# Volume per atom, bulk modulus and Young's modulus of crystals of the CsCl type

This entry covers 12 crystals of the CsCl type. Their volume per atom, bulk modulus and Young's modulus were calculated with LDA, using CP2K 2026.2.

| crystal | volume per atom (Å³) | bulk modulus (GPa) | Young's modulus (GPa) |
|---|---|---|---|
| LaTe | 29.047 | 69.9 | 92 |
| CaCd | 25.775 | 38.9 | 53 |
| LaZn | 24.775 | 56.5 | 71 |
| YZn | 20.965 | 71.5 | 91 |
| ScCd | 20.419 | 84.8 | 97 |
| CdAg | 17.710 | 110.8 | 64 |
| InMo | 17.185 | 178.6 | 151 |
| ZnAg | 14.767 | 128.6 | 81 |
| InNi | 14.528 | 155.5 | 125 |
| CoGe | 11.614 | 182.8 | 91 |
| AlNi | 11.248 | 190.0 | 216 |
| GaCo | 11.194 | 217.8 | 202 |

A higher bulk modulus usually goes with a smaller volume per atom here. This is a tendency, not a strict rule. LaTe has a higher bulk modulus than CaCd, at 69.9 GPa against 38.9 GPa. Yet its volume per atom is larger, at 29.047 Å³ against 25.775 Å³. The largest volume per atom here is 29.047 Å³, for LaTe. The smallest is 11.194 Å³, for GaCo.